For 18 crystals that contain germanium, this entry gives net spin moment per atom, formation energy and volume per atom as obtained from PBE calculations in VASP 6.6.1. Unlike the other columns, the mean atomic mass requires no calculation beyond the formula.

| crystal | structure | net moment per atom (μB) | formation energy (eV/atom) | volume per atom (Å³) | mean atomic mass (u) |
|---|---|---|---|---|---|
| LuFeGe | Pnma | 0.00 | -0.52 | 17.15 | 101 |
| Lu4Fe6OsGe6 | Im-3m | 0.46 | -0.43 | 15.62 | 98 |
| Ga3Ni8Re4Ge | R-3m | 0.00 | 0.15 | 12.75 | 94 |
| Mn3NiPd4Ge2 | R-3m | 1.26 | -0.23 | 14.57 | 79 |
| Sc2Hf2Co4Ge7 | I4/mmm | 0.00 | -0.59 | 15.20 | 79 |
| Zn2FeRu3Ge2 | I4mm | 0.30 | -0.05 | 13.69 | 79 |
| LaV2SiGe | Imma | 0.00 | -0.36 | 19.21 | 68 |
| Zr6Mn8Ni8Ge7 | Fm-3m | 0.17 | -0.43 | 13.87 | 68 |
| Y2CoSiGe | C2/m | 0.00 | -0.80 | 19.34 | 67 |
| YFe6Ge6 | Cmcm | 0.88 | -0.28 | 14.22 | 66 |
| ZrCr6Ge6 | P6/mmm | 0.00 | -0.19 | 14.10 | 65 |
| CrNi3Ge2 | Pnma | 0.00 | -0.21 | 12.74 | 62 |
| VCo4Ge2 | P4_2/mnm | 0.94 | -0.05 | 12.82 | 62 |
| Mn4NiGe | P4/mcc | 0.00 | 0.16 | 13.38 | 59 |
| V8Mn2Ge6C | P-31m | 0.20 | -0.35 | 13.02 | 57 |
| Zr2Ni4Si4Ge | Ibam | 0.00 | -0.52 | 14.00 | 55 |
| Ca2MnSi2Ge | Fddd | 0.58 | -0.33 | 21.50 | 44 |
| Mg2Mn5GeC2 | P4/mbm | 0.85 | 0.01 | 11.39 | 42 |

In this set the formation energy is highest for Mn4NiGe (0.16 eV/atom) and lowest for Y2CoSiGe (-0.80 eV/atom). A larger volume per atom goes, on the whole, with a lower formation energy. Compared with Zr2Ni4Si4Ge, Ca2MnSi2Ge has a larger volume per atom, 21.50 Å³ against 14.00 Å³. Even so, its formation energy of -0.33 eV/atom is higher than that of Zr2Ni4Si4Ge, -0.52 eV/atom. A mean formation energy of -0.50 eV/atom holds for the 4 crystals that contain silicon. For the remaining crystals it is -0.21 eV/atom.